A comparison of crystals of two elements by density of states near the Fermi level and Fermi velocity

For this report I calculated the density of states near the Fermi level and Fermi velocity of 17 crystals of two elements with PBEsol, using FLEUR, and the results are collected in the table. Before these calculations, I had relaxed the crystal structures with PBE.

| crystal | structure | DOS within 0.2 eV of the Fermi level (states/eV per atom) | mean Fermi velocity (×10⁵ m/s) |
|---|---|---|---|
| NbN | zinc blende | 0.69 | 3.7 |
| PdS | NiAs type | 0.51 | 3.7 |
| FeAs | NiAs type | 0.97 | 3.0 |
| NbAl2 | fluorite | 1.12 | 3.7 |
| Al3Rh | P4/mmm | 0.39 | 7.2 |
| CuMo2 | fluorite | 0.91 | 4.5 |
| Hf2Pd | I4/mmm | 0.65 | 4.5 |
| NbC | rock salt | 0.37 | 8.0 |
| Pt2Si | I4/mmm | 0.26 | 10.4 |
| Co3Rh | P-6m2 | 1.05 | 3.1 |
| Ag3Pd | I4/mmm | 0.30 | 9.8 |
| NbS | NiAs type | 1.32 | 2.9 |
| InSi | I-4m2 | 0.48 | 10.4 |
| NbAu | P4/mmm | 0.99 | 5.2 |
| NbMn | R-3m | 1.00 | 4.4 |
| FeSi | NiAs type | 0.79 | 3.6 |
| PtGe | NiAs type | 0.46 | 7.7 |

I found the highest density of states near the Fermi level for NbS, at 1.32 states/eV per atom, while the lowest belongs to Pt2Si, at 0.26 states/eV per atom. In general I found that a higher Fermi velocity goes together with a lower density of states near the Fermi level, but not in every case. For NbAu and PdS, the relation is reversed. The Fermi velocity of NbAu is higher (5.2 ×10⁵ m/s against 3.7 ×10⁵ m/s), but its density of states near the Fermi level is higher (0.99 states/eV per atom against 0.51 states/eV per atom).